What follows are the calculated mean nearest-neighbour distance, density and effective hole mass of 15 crystals that contain lanthanum. The method was PBE, and the program was CP2K.

```json
[
  {"crystal": "LaLuAl2O6", "structure": "P-3m1", "mean nearest-neighbour distance (Å)": 1.9552, "density (g/cm³)": 6.053, "hole mass (mₑ)": 1.7},
  {"crystal": "LaYTaNbO8", "structure": "C2", "mean nearest-neighbour distance (Å)": 1.9731, "density (g/cm³)": 6.532, "hole mass (mₑ)": 1.8},
  {"crystal": "LaTaO4", "structure": "C2/c", "mean nearest-neighbour distance (Å)": 1.9818, "density (g/cm³)": 7.540, "hole mass (mₑ)": 2.1},
  {"crystal": "LaFe2BiO6", "structure": "R3", "mean nearest-neighbour distance (Å)": 2.0582, "density (g/cm³)": 7.278, "hole mass (mₑ)": 3.5},
  {"crystal": "La2ScAlO6", "structure": "P-6m2", "mean nearest-neighbour distance (Å)": 2.0622, "density (g/cm³)": 5.051, "hole mass (mₑ)": 2.3},
  {"crystal": "LaNbPb2O6", "structure": "Pmm2", "mean nearest-neighbour distance (Å)": 2.0989, "density (g/cm³)": 6.717, "hole mass (mₑ)": 1.0},
  {"crystal": "La4Zr3O12", "structure": "R-3", "mean nearest-neighbour distance (Å)": 2.1577, "density (g/cm³)": 6.332, "hole mass (mₑ)": 1.1},
  {"crystal": "La2YScO6", "structure": "Pm", "mean nearest-neighbour distance (Å)": 2.1598, "density (g/cm³)": 4.980, "hole mass (mₑ)": 2.8},
  {"crystal": "LaScO3", "structure": "P3m1", "mean nearest-neighbour distance (Å)": 2.1982, "density (g/cm³)": 5.391, "hole mass (mₑ)": 1.8},
  {"crystal": "LaYO3", "structure": "P3m1", "mean nearest-neighbour distance (Å)": 2.3371, "density (g/cm³)": 5.969, "hole mass (mₑ)": 1.1},
  {"crystal": "RbLaHf2S6", "structure": "P4/mmm", "mean nearest-neighbour distance (Å)": 2.6650, "density (g/cm³)": 5.293, "hole mass (mₑ)": 0.7},
  {"crystal": "K2LaLuS4", "structure": "C2/m", "mean nearest-neighbour distance (Å)": 2.8701, "density (g/cm³)": 3.953, "hole mass (mₑ)": 0.6},
  {"crystal": "CsLaTeSe", "structure": "Pmm2", "mean nearest-neighbour distance (Å)": 3.1237, "density (g/cm³)": 3.672, "hole mass (mₑ)": 1.0},
  {"crystal": "K2LaScTe4", "structure": "C2/m", "mean nearest-neighbour distance (Å)": 3.1691, "density (g/cm³)": 4.388, "hole mass (mₑ)": 0.4},
  {"crystal": "K2LaLuTe4", "structure": "C2/m", "mean nearest-neighbour distance (Å)": 3.2248, "density (g/cm³)": 4.975, "hole mass (mₑ)": 0.4}
]
```

The mean nearest-neighbour distance and the effective hole mass mostly pull in opposite directions. A larger mean nearest-neighbour distance usually comes with a smaller effective hole mass. Compare La2YScO6 with LaLuAl2O6. The mean nearest-neighbour distance is 2.1598 Å for La2YScO6 and 1.9552 Å for LaLuAl2O6. The effective hole mass is 2.8 mₑ for La2YScO6 and 1.7 mₑ for LaLuAl2O6. So La2YScO6 has the larger mean nearest-neighbour distance but the larger effective hole mass. LaScO3 and LaNbPb2O6 also go against the trend. LaScO3 has the larger mean nearest-neighbour distance, at 2.1982 Å against 2.0989 Å. Yet its effective hole mass of 1.8 mₑ is larger than the 1.0 mₑ of LaNbPb2O6. LaFe2BiO6 and LaNbPb2O6 have nearly the same mean nearest-neighbour distance, 2.0582 Å and 2.0989 Å. Their effective hole mass differs clearly, 3.5 mₑ against 1.0 mₑ. Split the table in two. The 10 crystals that contain oxygen average 1.9 mₑ in effective hole mass, and the remaining ones average 0.6 mₑ.

A known trait of PBE is slightly too large volumes. The densities it gives are correspondingly a bit too low.